Here are 11 crystals of space group P4/mmm that contain gold, each with its elastic constant C12, electron–phonon coupling constant and shear modulus as calculated with PBEsol in the unnamed code.

| crystal | C12 (GPa) | electron–phonon coupling λ | shear modulus (GPa) |
|---|---|---|---|
| AuPdSn4 | 86.5 | 0.59 | 8.56 |
| NiAuSn4 | 78.0 | 0.48 | 12.98 |
| AgAu2Sn | 110.9 | 0.47 | 23.88 |
| CoAuSn4 | 78.3 | 0.34 | 24.77 |
| InCuAu2 | 107.5 | 0.56 | 26.15 |
| InAu2Pd | 145.1 | 0.42 | 30.26 |
| InNiAu2 | 135.7 | 0.38 | 34.15 |
| Y3Zn2Au | 59.0 | 0.56 | 36.08 |
| NbAu3 | 145.2 | 0.38 | 48.31 |
| AuPd | 138.8 | 0.12 | 48.69 |
| InNi2Au | 119.1 | 0.11 | 67.32 |

By electron–phonon coupling constant, AuPdSn4 comes out on top with 0.59 and InNi2Au at the bottom with 0.11. Where the shear modulus is higher, the electron–phonon coupling constant is usually smaller. The tendency does not hold for Y3Zn2Au and CoAuSn4. With 36.08 GPa, Y3Zn2Au has a higher shear modulus than CoAuSn4 (24.77 GPa), while its electron–phonon coupling constant, 0.56, is larger than that of CoAuSn4 (0.34).